Calculated net spin moments per atom of crystals of three elements

For 10 crystals of three elements, the net spin moments per atom were calculated with PBEsol using Quantum ESPRESSO, and the results are given in the table. The mean atomic mass listed in the table is obtained from the formula alone, not from the calculations.

```
crystal,structure,net moment per atom (μB),mean atomic mass (u)
NiP2O6,P-31m,0.222,24.1
FeNi2Pd,R3m,1.071,69.9
AlCoCu2,R3m,0.271,53.3
Cu2SiO4,I4_1/amd,0.259,31.3
CoNiO2,P4/mmm,0.850,37.4
Fe3RuPb4,R3,0.914,137.2
VPtSi,Pnma,0.293,91.4
FeIr2Sn,Heusler,0.931,139.7
CrAl2N3,Pmmn,0.398,24.7
CrCoO4,Pnma,0.127,29.2
```

Values of the net spin moment per atom range from 0.127 μB for CrCoO4 to 1.071 μB for FeNi2Pd. In most cases, the mean atomic mass is higher where the net spin moment per atom is larger. One deviation is seen for FeNi2Pd compared with Fe3RuPb4: the net spin moment per atom is larger for FeNi2Pd (1.071 μB) than for Fe3RuPb4 (0.914 μB), whereas the mean atomic mass of FeNi2Pd (69.9 u) is lower than that of Fe3RuPb4 (137.2 u).